# Results for crystals of space group Pm: densities of states near the Fermi level

We calculated the densities of states near the Fermi level of 11 crystals of space group Pm with SCAN. The runs were done in VASP 6.6.1. The table below collects the results. The crystal structures were relaxed beforehand with r2SCAN. Unlike the other columns, the mean atomic mass comes from the formula. Such calculations leave open whether each of these crystals can be made. Some are so far known only on paper.

```
crystal,DOS within 0.2 eV of the Fermi level (states/eV per atom),mean atomic mass (u)
Si3Ge3SnC,0.12,54.11
Al3InSbN3,0.18,44.94
PdPtSiGe,0.25,100.55
Ni4SiGe3,0.27,60.09
NiCu4AgSn2,0.37,82.27
In3Ni3Sn2,0.41,94.74
Ni3Au3Sn2,0.49,125.55
Ni3Ag3Sn2,0.50,92.14
Hf2VPtSi4,0.51,89.42
HfTi2NiSi4,0.53,55.66
Ti2PtMoSi4,0.56,62.39
```

Knowing the mean atomic mass of a crystal here does not indicate its density of states near the Fermi level in any clear way. The density of states near the Fermi level reaches its maximum of 0.56 states/eV per atom for Ti2PtMoSi4. Its minimum, 0.12 states/eV per atom, belongs to Si3Ge3SnC.